### Calculated change in volume per atom and distance to the site's neighbours across point defects in crystals that contain bromine

Here we have 9 point defects in crystals that contain bromine. Their change in volume per atom and distance to the site's neighbours were computed with r2SCAN+rVV10, using VASP.

```
crystal     crystal structure                                           defect  change in volume (%)  mean distance to neighbours (Å)
InBr                     Cmcm                       Te-doped, cell of 24 atoms                -2.610                            3.080
NbMnBr6                 P-31m                                          16.7% S                -1.308                            2.389
PdBr2                    C2/c                                         6.25% Te                -0.547                            2.518
MnBr2                    R-3m                       Ag-doped, cell of 36 atoms                -0.416                            2.799
RuBr3                P6_3/mcm                       Te-doped, cell of 24 atoms                -0.137                            2.509
IrRuBr6                 P-31m                        I-doped, cell of 24 atoms                 1.721                            2.645
BaBrF                  P4/nmm                                         12.5% Te                 2.207                            3.551
Al2Se2BrCl               Pmm2  25% Sb, −1.2% biaxial strain in the (001) plane                 3.162                            2.680
TiBrO                    Pmmn                                           25% Te                 5.774                            2.604
```

Looking at the change in volume per atom, TiBrO with 25% Te sits at the top with 5.774 %, while Te-doped InBr is at the bottom with -2.610 %. In this table, the distance to the site's neighbours and the change in volume per atom show no clear relation to each other. Although I-doped IrRuBr6 and TiBrO with 25% Te share nearly the same distance to the site's neighbours, 2.645 Å and 2.604 Å, their changes in volume per atom of 1.721 % and 5.774 % are clearly different.